Calculation setup: PBEsol+U, code VASP. The table gives volume per atom, band gap and effective electron mass for 12 crystals that contain selenium.

```
crystal             volume per atom (Å³)  band gap (eV)  electron mass (mₑ)
MgMnTeSe (Pmm2)                   29.246            1.2                0.15
GaCuSeS (Cc)                      19.832            0.9                0.11
ZnAlPSe (R3m)                     21.118            2.0                0.35
Mg3Zn3SeS5 (P3m1)                 21.135            2.1                0.20
Mg4CdSe4S (Imm2)                  25.831            2.0                0.18
NaCrSe2 (R-3m)                    20.758            0.5                0.33
Pb2SeS (P3m1)                     33.114            1.1                0.27
MgCd3Se2S2 (P3m1)                 26.014            1.0                0.12
Cd3SnSe2S2 (P3m1)                 28.245            0.8                0.21
MgCr4CdSe8 (F-43m)                22.291            0.4                0.44
Zn2TeSe (P3m1)                    24.432            0.8                0.12
BeCd3Se2S2 (P3m1)                 23.651            1.0                0.13
```

I see no consistent connection between effective electron mass and band gap in these data. Splitting the table, the 7 crystals that contain sulfur average 0.17 mₑ in effective electron mass, against 0.28 mₑ for all others.